Elastic constant C11, maximum zone-centre phonon frequency without LO shift and Poisson's ratio of crystals of space group I-4m2 that contain phosphorus

The table below lists the elastic constant C11, maximum zone-centre phonon frequency without LO shift and Poisson's ratio of 13 crystals of space group I-4m2 that contain phosphorus, calculated with MACE-MPA-0 in MACE 0.3.16.

```
crystal     C11 (GPa)  max. phonon at Γ, no LO shift (cm⁻¹)  Poisson's ratio
Al5As4P         145.7                                   404           0.3142
GaB2PN2         312.5                                   701           0.2714
Ga5As4P         126.3                                   335           0.2740
Al5SbAs2P2      135.8                                   395           0.3033
AlGa2P3         150.5                                   429           0.2873
AlIn2Sb2P        87.3                                   302           0.3097
GaIn2Bi2P        63.7                                   258           0.3495
In5As2P3        103.1                                   313           0.3213
AlIn2AsP2       122.7                                   378           0.3138
In3AsP2         105.0                                   313           0.3199
In3SbP2          90.5                                   298           0.3226
In3As2P          95.3                                   293           0.3242
LuCoCuP2        249.3                                   359           0.3039
```

GaIn2Bi2P has the highest Poisson's ratio in the table, 0.3495, and GaB2PN2 the lowest, 0.2714. The Poisson's ratio and the maximum zone-centre phonon frequency without LO shift mostly move in opposite directions here: when the Poisson's ratio is higher, the maximum zone-centre phonon frequency without LO shift tends to be lower. Compare Al5As4P and Ga5As4P: the Poisson's ratio is higher for Al5As4P (0.3142, against 0.2740), but the maximum zone-centre phonon frequency without LO shift is higher (404 cm⁻¹, against 335 cm⁻¹). The Poisson's ratio is almost the same for GaB2PN2 and Ga5As4P, 0.2714 and 0.2740, while the maximum zone-centre phonon frequency without LO shift differs clearly, 701 cm⁻¹ against 335 cm⁻¹.